The table below lists mean nearest-neighbour distance, work function and surface energy for 13 films that contain copper. All values are calculated, using PBEsol in GPAW 26.7.0.

```
crystal          crystal structure    film  mean nearest-neighbour distance (Å)  work function (eV)  surface energy (J/m²)
CuRuBC(010)                   Amm2   3.5 Å                                1.870                4.84                   1.96
Cu2AsCl(11-20)                P3m1   8.3 Å                                2.256                5.42                   0.19
CoCu2(11-20)             CdI2 type   6.2 Å                                2.398                4.55                   2.19
Al3NiCu(11-20)                P3m1   8.1 Å                                2.406                4.70                   1.55
Cu5Pt(10-10)                 P-3m1   6.8 Å                                2.474                4.84                   1.85
NiCu5(010)                    C2/m  15.1 Å                                2.477                4.51                   1.95
ZnCu6(100)                    C2/m  10.3 Å                                2.494                4.56                   1.83
Al4CuPt(100)                  I422  12.2 Å                                2.512                4.32                   1.56
TiCu2Au(110)                P4/mmm   4.5 Å                                2.545                4.49                   1.47
CuSn(10-10)              NiAs type  14.2 Å                                2.564                4.36                   0.96
SrGaCu2(11-20)                R-3m   8.5 Å                                2.577                3.62                   1.07
CuAgPdSn(100)               Pmn2_1   6.8 Å                                2.725                4.68                   1.05
Zr2Hf2CuAu(100)               C2/m  11.2 Å                                2.803                4.02                   2.53
```

SrGaCu2(11-20) has the smallest work function here, 3.62 eV. At the other end is Cu2AsCl(11-20), with 5.42 eV. Crystals with a larger mean nearest-neighbour distance mostly have a smaller work function. It's a tendency, not a rule. CuAgPdSn(100) and Al4CuPt(100) go against this. CuAgPdSn(100) has the larger mean nearest-neighbour distance of the two (2.725 Å against 2.512 Å), but its work function is larger: 4.68 eV against 4.32 eV.